# Defect formation energy and maximum gap near the Fermi level for a set of point defects in crystals that contain lithium

This table summarizes calculated values of defect formation energy and maximum gap near the Fermi level for 14 point defects in crystals that contain lithium. Each value comes from r2SCAN, as implemented in the unnamed code.

\begin{tabular}{lrrrr}
\hline
crystal & crystal structure & defect & defect formation energy (eV) & max. gap near the Fermi level (eV) \\
\hline
Li2ZrTeO6 & R3 & Zr vacancy, cell of 39 atoms & 17.065 & 2.25 \\
LiAlO2 & R-3m & Li vacancy, cell of 63 atoms & 5.384 & 7.48 \\
Li2S & antifluorite & S vacancy, cell of 47 atoms & 5.319 & 2.19 \\
Na2LiRh3O6 & C2/m & Rh-on-Na antisite, cell of 36 atoms & 4.759 & 1.02 \\
Na3Li3CdBr8 & C2/m & Cd-on-Na antisite (site 1 of 2), cell of 30 atoms & 3.566 & 3.52 \\
LiGe2N3 & Cmc2\_1 & Li interstitial, cell of 37 atoms & 2.346 & 3.37 \\
NaLiNb2O6 & R3 & Nb-on-Na antisite, cell of 40 atoms & 2.321 & 2.54 \\
Li2SiO3 & Cmc2\_1 & O interstitial, cell of 49 atoms & 2.090 & 4.75 \\
Li3PS4 & I-42m & S vacancy, cell of 31 atoms & 1.925 & 2.59 \\
BaLiF3 & cubic perovskite & F interstitial, cell of 41 atoms & 1.562 & 5.26 \\
LiBr & rock salt & Li vacancy, cell of 53 atoms & 0.841 & 5.88 \\
Li5BrCl4 & I4/mmm & Br-on-Cl antisite (site 2 of 2), cell of 50 atoms & 0.552 & 6.64 \\
LiIn2CuTe4 & I-4 & Li-on-Cu antisite, +2\% biaxial strain in the (001) plane, cell of 32 atoms & -1.695 & 1.15 \\
LiBiO3 & R-3 & Li interstitial, cell of 41 atoms & -2.510 & 1.60 \\
\hline
\end{tabular}

Knowing the defect formation energy of a crystal in this set says little about its maximum gap near the Fermi level. With defect formation energies of 5.384 eV and 5.319 eV, the Li vacancy in LiAlO2 and the S vacancy in Li2S are almost alike in this respect, but their maximum gaps near the Fermi level, 7.48 eV and 2.19 eV, are clearly apart. Throughout, the defects are neutral, and the energies assume that atoms are exchanged with the pure elements.